**Current results on volume per atom, formation energy and shear modulus for crystals of four elements**

So far I have finished 11 crystals of four elements. The table shows their volume per atom, formation energy and shear modulus, all calculated with PET-OMat-S in UPET.

| crystal | volume per atom (Å³) | formation energy (eV/atom) | shear modulus (GPa) |
|---|---|---|---|
| MnCoNiPt (Pmm2) | 12.681 | −0.0700 | 74.6 |
| GaIn3Sb3As (Pmm2) | 33.108 | −0.1271 | 21.6 |
| Fe2Ni2Pt3Ir (Pmmm) | 13.533 | −0.1569 | 97.9 |
| CoNi2PtB2 (Fmm2) | 9.671 | −0.1830 | 59.1 |
| Fe4Co2SiGe (P-4m2) | 11.367 | −0.2677 | 92.0 |
| AlGa5As4P2 (P1) | 22.742 | −0.3836 | 41.3 |
| Zn2CdHgSe4 (P3m1) | 26.899 | −0.5303 | 19.6 |
| Ta8NbWC10 (P2/m) | 11.167 | −0.5380 | 173.1 |
| AlGa2B3N6 (P31m) | 8.651 | −0.6374 | 124.3 |
| RbMg4ScAs4 (P2/m) | 24.258 | −0.6634 | 30.9 |
| Mg2Cd2Te3Se (Pmm2) | 33.526 | −0.7300 | 13.4 |

On the whole, a smaller volume per atom is mostly found in the crystals whose shear modulus is higher. The trend does not hold for Fe2Ni2Pt3Ir and CoNi2PtB2. Although the shear modulus of Fe2Ni2Pt3Ir is higher (97.9 GPa compared with 59.1 GPa), its volume per atom of 13.533 Å³ is larger than the 9.671 Å³ of CoNi2PtB2. The shear modulus ranges from 13.4 GPa for Mg2Cd2Te3Se to 173.1 GPa for Ta8NbWC10.